**Calculated density and mean nearest-neighbour distance for crystals that contain germanium**

The table holds calculated density and mean nearest-neighbour distance. It covers 10 crystals that contain germanium. The calculations used GFN1-xTB in tblite. The mean atomic mass is not a calculated result. It follows from the formula.

```
crystal     structure  mean atomic mass (u)  density (g/cm³)  mean nearest-neighbour distance (Å)
Ge3Sn              Cc                 84.15            5.981                                2.499
Ge5Sn            P2/m                 80.31            5.234                                2.500
SiGe2Sn          P31m                 73.01            4.732                                2.484
Si4Ge3Sn           Cm                 56.12            3.914                                2.446
Si5Ge5SnC          Pm                 52.86            4.139                                2.295
Co4Si3Ge         P2_1                 49.08            7.028                                2.379
GeC             P-6m2                 42.32            5.445                                1.806
Si7Ge2SnC2         Cm                 40.38            3.613                                2.155
NbSi4Ge2C3       P3m1                 38.65            4.420                                2.081
Si7GeC8          P3m1                 22.83            3.323                                1.940
```

There is a positive tendency. Where the mean nearest-neighbour distance is larger, the mean atomic mass is mostly higher too. Not every pair fits. For NbSi4Ge2C3 the mean nearest-neighbour distance is 2.081 Å and the mean atomic mass is 38.65 u. For GeC they are 1.806 Å and 42.32 u. The mean atomic mass of NbSi4Ge2C3 is lower, although its mean nearest-neighbour distance is larger. Ge5Sn has the largest mean nearest-neighbour distance in the table, 2.500 Å. GeC has the smallest mean nearest-neighbour distance, 1.806 Å.